Calculated volume per atom and density for crystals of space group Imm2

Here we have 18 crystals of space group Imm2, and the table gives their volume per atom and density as we calculate them with PET-OMat-S in UPET. The formula alone fixes the mean atomic mass, so that column needs no calculation.

| crystal | volume per atom (Å³) | density (g/cm³) | mean atomic mass (u) |
|---|---|---|---|
| VMoSn2O8 | 11.86 | 5.98 | 42.69 |
| Mn2HgTe3 | 33.40 | 5.74 | 115.54 |
| ZrTi2TaVN5 | 10.27 | 7.90 | 48.89 |
| TaVN2 | 9.85 | 10.95 | 64.98 |
| ZrHf2TiWN5 | 11.06 | 11.26 | 74.99 |
| Ga4InSb2As3 | 27.41 | 5.22 | 86.20 |
| CdHg2TeSeS | 31.12 | 6.69 | 125.37 |
| Bi3N5 | 15.55 | 9.30 | 87.12 |
| InFe6Pb5 | 19.79 | 10.39 | 123.82 |
| ZnCd2Te3 | 33.95 | 5.49 | 112.17 |
| Al2WB2 | 12.70 | 6.78 | 51.88 |
| InAsTeS2 | 32.00 | 3.96 | 76.29 |
| MgZnHgTe3 | 33.55 | 5.55 | 112.18 |
| TiTaVSi3 | 16.05 | 6.28 | 60.67 |
| Ga5Sb3As2 | 27.42 | 5.23 | 86.37 |
| WMoN2 | 10.26 | 12.45 | 76.95 |
| Ta2V2Si7Ge | 14.17 | 7.16 | 61.08 |
| SiGeSn | 26.20 | 4.64 | 73.14 |

The table shows a clear tendency. Crystals whose volume per atom is larger mostly have a density that is lower. Compare Mn2HgTe3 with SiGeSn. With 33.40 Å³ against 26.20 Å³, Mn2HgTe3 has the larger volume per atom, yet its density of 5.74 g/cm³ comes out higher than the 4.64 g/cm³ we find for SiGeSn. Why is Mn2HgTe3 denser than SiGeSn when its volume per atom is larger? It comes down to mass. The mean atomic mass of Mn2HgTe3 is 115.54 u, while that of SiGeSn is 73.14 u, and density is mass over volume per atom. We also see it for InFe6Pb5 compared with VMoSn2O8: InFe6Pb5 has the larger volume per atom, 19.79 Å³ to 11.86 Å³, while its density of 10.39 g/cm³ is higher than the 5.98 g/cm³ we get for VMoSn2O8. InFe6Pb5 has the larger volume per atom, yet it is the denser of the two. The reason is that its atoms are heavier on average, 123.82 u against 42.69 u for VMoSn2O8. Density is mean atomic mass over volume per atom, so the heavier atoms more than make up for the extra room. Compare ZrTi2TaVN5 and WMoN2. Their volume per atom is nearly equal (10.27 Å³ and 10.26 Å³), while their density is clearly apart (7.90 g/cm³ and 12.45 g/cm³). If we scan the volume per atom column, ZnCd2Te3 comes out on top and TaVN2 ends up at the bottom.

Whether all of these crystals can be made is something these calculations do not show. A few exist only on paper.